## Crystals that contain strontium and their Young's modulus and mean nearest-neighbour distance

Below you'll find Young's modulus and mean nearest-neighbour distance for 15 crystals that contain strontium. These are calculated values. I used UPET with PET-OMat-S. The mean atomic mass only depends on the formula. It isn't one of the calculated values.

```
crystal	Young's modulus (GPa)	mean nearest-neighbour distance (Å)	mean atomic mass (u)
Sr2Au2SiGe (Pmm2)	64.2	2.793	112
Sr2SnBiP2 (P4mm)	51.4	2.708	94
Sr2HgP2 (Ibam)	49.3	2.870	88
Sr2Zn5Ag5 (P6mm)	64.9	2.801	87
Sr3As2 (Fdd2)	31.9	3.098	83
Sr7Mg (P-6m2)	12.6	4.091	80
Sr3Zr3Co2Ni2 (Cm)	53.5	2.616	77
SrEu3O4 (Pm-3m)	157.3	2.557	76
SrEuSi2Ge2 (Imm2)	56.5	2.656	74
SrCo2 (cubic Laves)	45.3	2.790	68
BaSrCa8 (P4/m)	17.2	3.925	55
SrLuFe2O5 (P4/mmm)	152.4	2.115	50
Sr3CdFe2O6 (C2/m)	119.2	2.192	49
SrSi2 (P4_332)	76.8	2.691	48
SrCuO2 (P4/mmm)	161.1	2.138	46
```

Sr7Mg has the lowest Young's modulus here, 12.6 GPa. At the other end is SrCuO2, with 161.1 GPa. If you sort by Young's modulus, the mean nearest-neighbour distance mostly drops as you go. A higher Young's modulus tends to mean a smaller mean nearest-neighbour distance.

It doesn't hold for every pair. Sr2Zn5Ag5 has a Young's modulus of 64.9 GPa and Sr2SnBiP2 one of 51.4 GPa. Still, the mean nearest-neighbour distance of Sr2Zn5Ag5 (2.801 Å) is larger than that of Sr2SnBiP2 (2.708 Å). The 4 crystals that contain oxygen have a mean Young's modulus of 147.5 GPa. The others average 47.6 GPa.